Substitution energy, change in volume per atom and distance to the site's neighbours of phosphorus-doped crystals from calculation

Below are 8 phosphorus-doped crystals. For each one, unnamed-code calculations at the PBE+D3(BJ) level give the substitution energy, change in volume per atom and distance to the site's neighbours shown.

| crystal | crystal structure | defect | substitution energy (eV) | change in volume (%) | mean distance to neighbours (Å) |
|---|---|---|---|---|---|
| SbAs7 | Pm | P-doped, cell of 32 atoms | 0.17 | −0.7 | 2.4481 |
| MoTe4Br | P-1 | P-doped, cell of 24 atoms | 0.86 | −2.4 | 2.6256 |
| Bi4Te3 | R-3m | P-doped, cell of 28 atoms | 0.87 | −1.9 | 2.7672 |
| BiSbTe2Se | R3m | P-doped, cell of 35 atoms | 1.36 | −1.3 | 2.9040 |
| WS2 | R3m | P-doped, cell of 36 atoms | 1.73 | −1.0 | 2.4329 |
| TaMoS4 | P-6m2 | P-doped, cell of 54 atoms | 1.74 | −0.2 | 2.4290 |
| W3MoS8 | Pmm2 | P-doped, cell of 24 atoms | 1.80 | −1.0 | 2.4127 |
| NbWSe2S2 | Cm | P-doped, cell of 36 atoms | 1.91 | −0.2 | 2.4297 |

You can see a tendency for the substitution energy to be lower where the distance to the site's neighbours is larger. P-doped BiSbTe2Se and P-doped SbAs7 go against the tendency. The distance to the site's neighbours of P-doped BiSbTe2Se is larger (2.9040 Å, compared with 2.4481 Å), and still its substitution energy is higher: 1.36 eV compared with 0.17 eV. For the defect energies, we use neutral defects and exchange atoms with the pure elements.